**Crystals of space group Pm and their density and volume per atom**

For 15 crystals of space group Pm, the density and volume per atom were calculated with LDA. The program used was SIESTA. The table below shows the results. The mean atomic mass in the table is not a result of the calculations. It follows directly from the chemical formula.

| crystal | density (g/cm³) | volume per atom (Å³) | mean atomic mass (u) |
|---|---|---|---|
| LiInBi7SbTe14 | 7.71 | 31.3 | 145.53 |
| Zn2Hg2TeSe3 | 7.02 | 26.5 | 112.06 |
| AlIn3As4 | 5.27 | 26.4 | 83.89 |
| Ge4Te2SeS | 5.64 | 24.2 | 82.09 |
| GaInAsP | 5.06 | 23.8 | 72.61 |
| ZrTeS2 | 5.29 | 22.2 | 70.74 |
| Pt4Te2Se3S3 | 9.33 | 20.3 | 114.05 |
| Pd3IrSi4 | 9.17 | 14.1 | 77.98 |
| ZrSi2GeSn2N8 | 4.98 | 13.6 | 40.68 |
| Ta3NbO10 | 7.00 | 13.5 | 56.84 |
| TiNi2PtSi4 | 7.41 | 13.2 | 59.08 |
| CoIr3Si4 | 11.81 | 13.2 | 93.49 |
| HfWO5 | 7.99 | 13.1 | 63.19 |
| Nb3Ni4WSi4 | 8.76 | 12.8 | 67.47 |
| HfTiNbWO8 | 7.82 | 11.2 | 52.59 |

LiInBi7SbTe14 has the largest volume per atom, 31.3 Å³. HfTiNbWO8 has the smallest, 11.2 Å³. Crystals with a higher mean atomic mass mostly have a larger volume per atom as well. This is a tendency, not a strict rule. The tendency does not hold for CoIr3Si4 and ZrTeS2. For CoIr3Si4, the mean atomic mass is 93.49 u and the volume per atom is 13.2 Å³. For ZrTeS2, they are 70.74 u and 22.2 Å³. So CoIr3Si4 has the higher mean atomic mass but the smaller volume per atom. Averaged over the 3 crystals that contain indium, the volume per atom is 27.2 Å³. Averaged over the rest, it is 16.5 Å³.